Point defects in crystals that contain indium: calculated distance to the site's neighbours and maximum gap near the Fermi level

The table below lists the distance to the site's neighbours and maximum gap near the Fermi level of 12 point defects in crystals that contain indium, all of which were calculated with r2SCAN+rVV10 in the unnamed code.

| crystal | crystal structure | defect | mean distance to neighbours (Å) | max. gap near the Fermi level (eV) |
|---|---|---|---|---|
| InGaZnO4 | R3m | V-doped, cell of 28 atoms | 2.066 | 1.383 |
| Al2GaInTeSe3 | – | Pb-doped, sheet, cell of 32 atoms | 2.820 | 1.117 |
| AlGaIn2N4 | Cm | 16.7% Si | 1.785 | 1.093 |
| Sc2InN3 | P-3m1 | C-doped, cell of 24 atoms | 2.287 | 1.070 |
| InCuO2 | R-3m | P-doped, cell of 28 atoms | 2.020 | 0.783 |
| GaInO3 | P6_3/mmc | 25% Pb | 2.308 | 0.682 |
| Al2InSbAs2 | P3m1 | 25% Se | 2.664 | 0.536 |
| CuInS2 | P-4m2 | Zn-doped, cell of 32 atoms | 2.336 | 0.531 |
| InAgO2 | R-3m | Ge-doped, cell of 28 atoms | 1.936 | 0.522 |
| Al2In3N5 | R3m | Sn-doped, cell of 40 atoms | 2.073 | 0.481 |
| InAs | wurtzite | Mg-doped, cell of 48 atoms | 2.588 | 0.294 |
| InCuSe2 | I-42d | Li-doped, cell of 40 atoms | 2.498 | 0.280 |

Within the table, Pb-doped Al2GaInTeSe3 has the largest distance to the site's neighbours, at 2.820 Å, while AlGaIn2N4 with 16.7% Si has the smallest, at 1.785 Å. In the present set, the distance to the site's neighbours varies without any clear dependence on the maximum gap near the Fermi level. The mean distance to the site's neighbours amounts to 2.048 Å among the 3 crystals that contain nitrogen and to 2.360 Å among the remaining ones.